Band gap and layer spacing for a set of sheets that contain antimony

The table below lists the band gap and layer spacing of 13 sheets that contain antimony, all calculated at the rVV10 level with the unnamed plane-wave code.

\begin{tabular}{lrrr}
\hline
crystal & form & band gap (eV) & layer spacing (Å) \\
\hline
ScSbTe2Se & 2 layers & 0.20 & 10.04 \\
GeSb2Te2S2 & 2 layers & 0.00 & 13.45 \\
SbSe2 & 4 layers & 0.62 & 4.98 \\
SnBiSbS4 & 2 layers & 0.57 & 12.69 \\
ScBiSb2Te6 & 2 layers & 0.45 & 10.38 \\
ScGe2SbS5 & turned 180°, S over S & 0.00 & 16.08 \\
Sb2Se3 & 2 layers & 0.72 & 6.21 \\
GaInSbN & 2 layers & 0.00 & 8.78 \\
Ge2Sb4Te7Se & 2 layers & 0.00 & 14.05 \\
GeSb2Te3Se & 2 layers & 0.00 & 13.91 \\
SbS2 & 4 layers & 0.95 & 5.23 \\
GeSb2Te2Se2 & 2 layers & 0.00 & 13.68 \\
CdAgSb3 & 3 layers & 0.00 & 8.52 \\
\hline
\end{tabular}

- No crystal in the table exceeds ScGe2SbS5 in layer spacing (16.08 Å), and none falls below SbSe2 (4.98 Å).
- In most cases, the crystal with the larger layer spacing of a given pair is the one with the smaller band gap.
- The tendency does not hold for SnBiSbS4 and CdAgSb3. Although the layer spacing of SnBiSbS4 is larger (12.69 Å as against 8.52 Å), its band gap of 0.57 eV is larger than the 0.00 eV of CdAgSb3.
- For the other crystals the mean layer spacing is 8.35 Å, while for the 5 that contain germanium it is 14.23 Å.